### Computed elastic constant C12 and estimated Vickers hardness for crystals of space group P-43m

This entry gives the calculated elastic constant C12 and estimated Vickers hardness for 15 crystals of space group P-43m, obtained with PBE in VASP.

| crystal | C12 (GPa) | estimated Vickers hardness (GPa) |
|---|---|---|
| In4Sb3As | 30 | 3 |
| Si3Sn5 | 34 | 5 |
| In4P3N | 54 | 5 |
| GaIn3P4 | 47 | 5 |
| In4AsN3 | 76 | 6 |
| Ge7Sn | 36 | 6 |
| Ga3AlAs4 | 44 | 6 |
| Al4As3P | 52 | 6 |
| GeSn4C3 | 64 | 8 |
| Al4P3N | 73 | 9 |
| Ga4P3N | 62 | 9 |
| Al4PN3 | 113 | 13 |
| B4P3N | 85 | 28 |
| SnC7 | 146 | 29 |
| Si3C5 | 130 | 33 |

The elastic constant C12 and the estimated Vickers hardness mostly rise together: a higher elastic constant C12 usually comes with a higher estimated Vickers hardness. In4P3N runs against this trend. Its elastic constant C12 is higher than that of Ge7Sn (54 GPa against 36 GPa), yet its estimated Vickers hardness is lower (5 GPa against 6 GPa). The table places Si3C5 at the top in estimated Vickers hardness with 33 GPa and In4Sb3As at the bottom with 3 GPa.